## Calculated net spin moment per atom and density of states near the Fermi level for crystals that contain nickel

Below are the net spin moment per atom and density of states near the Fermi level of 11 crystals that contain nickel. The calculations used PBEsol as implemented in VASP 6.6.1.

| crystal | structure | net moment per atom (μB) | DOS within 0.2 eV of the Fermi level (states/eV per atom) |
|---|---|---|---|
| Mn2Ni3Pd3 | P4mm | 1.169 | 1.0 |
| CdNiCl4 | I-4 | 0.333 | 0.8 |
| NiCu2SnS4 | I-4 | 0.072 | 0.7 |
| CoNi3Pd2 | C2 | 0.748 | 1.4 |
| Mn2GaTlNi4 | R-3m | 1.007 | 0.6 |
| Ni5Pd3 | Pm | 0.538 | 2.0 |
| Co2NiPt3 | Cmmm | 0.926 | 1.1 |
| MnCoNi6 | Pmm2 | 1.054 | 1.2 |
| Fe2Ni5Pt | P4/mmm | 1.171 | 0.8 |
| MnFeCo2Ni | Fmm2 | 1.461 | 1.5 |
| Fe2Ni4PdPt | Amm2 | 1.155 | 0.8 |

The net spin moment per atom is largest for MnFeCo2Ni, at 1.461 μB, and smallest for NiCu2SnS4, at 0.072 μB. Sorting the rows by net spin moment per atom leaves the density of states near the Fermi level without any recognisable pattern.